### Computed minimum optical phonon frequency and transverse speed of sound of crystals of two elements

For 10 crystals of two elements, the minimum optical phonon frequency and transverse speed of sound were calculated with EAM in LAMMPS 22 Jul 2025 and collected in the table below.

\begin{tabular}{lrrr}
\hline
crystal & structure & min. optical phonon at Γ (cm⁻¹) & transverse speed of sound (km/s) \\
\hline
Au7Pt & Fm-3m & 46 & 1.20 \\
Ta2Mo & Fmmm & 73 & 2.34 \\
CuAg & Pmmn & 77 & 1.72 \\
CoAg3 & Pmmm & 81 & 2.05 \\
Co5Cu3 & Pmm2 & 85 & 2.66 \\
Ta3W4 & R3 & 89 & 2.47 \\
Ag3Mo5 & C2/m & 99 & 2.68 \\
CoMo3 & Immm & 135 & 3.07 \\
Fe2Ni5 & C2/m & 158 & 3.70 \\
FeCo3 & Cu3Au type & 202 & 2.42 \\
\hline
\end{tabular}

In most pairs of crystals, the one with the higher minimum optical phonon frequency also had the higher transverse speed of sound. FeCo3 and Ag3Mo5 did not fit this. The minimum optical phonon frequency of FeCo3 was higher (202 cm⁻¹ against 99 cm⁻¹), but its transverse speed of sound, 2.42 km/s, was lower than the 2.68 km/s of Ag3Mo5.